### Volume per atom, maximum zone-centre phonon frequency without LO shift and minimum optical phonon frequency computed for crystals that contain sulfur

CP2K 2026.2 was used to calculate the volume per atom, maximum zone-centre phonon frequency without LO shift and minimum optical phonon frequency of 13 crystals that contain sulfur with PBEsol, and the results were entered in the table. The column of mean atomic masses was obtained from the formulas, not from the calculations.

```
crystal    structure  volume per atom (Å³)  mean atomic mass (u)  max. phonon at Γ, no LO shift (cm⁻¹)  min. optical phonon at Γ (cm⁻¹)
Zn4TeSeS2       P3m1                 22.44                 66.53                                   327                            36.52
HfSnSe2S2         C2                 29.14                 86.54                                   351                            33.59
TiS        NiAs type                 14.34                 39.96                                   360                           254.69
CdSnS2        P4/mmm                 22.30                 73.81                                   190                            58.45
Hg2SeS          P3m1                 27.66                128.05                                   244                            21.59
Cu2GeSe2S       Imm2                 20.62                 64.95                                   301                           104.80
ZrHfSe2S2         C2                 29.88                 81.96                                   374                            43.54
CdHgSeS         P3m1                 27.28                106.01                                   256                            27.24
ZnS         wurtzite                 19.43                 48.72                                   338                            69.57
In2S3           R-3c                 22.26                 65.16                                   335                            58.45
TiSnS4          Imma                 21.62                 49.14                                   355                          -119.98
CaGeS2          R-3m                 21.31                 44.21                                   259                            71.97
TaNbS8          P422                 18.39                 53.03                                   379                           147.00
```

- No crystal in the table exceeded ZrHfSe2S2 in volume per atom, which came to 29.88 Å³, and none fell below TiS, at 14.34 Å³.
- A larger volume per atom mostly went together with a higher mean atomic mass.
- The tendency did not hold for CaGeS2 and TaNbS8. With a larger volume per atom (21.31 Å³ against 18.39 Å³), CaGeS2 nevertheless had the lower mean atomic mass of the two (44.21 u against 53.03 u).
- For the 6 crystals that contain selenium, the mean volume per atom came to 26.17 Å³. The remaining crystals averaged 19.95 Å³.

Imaginary frequencies were listed as negative numbers in the phonon table. Where one appeared, the structure was not stable in the form given.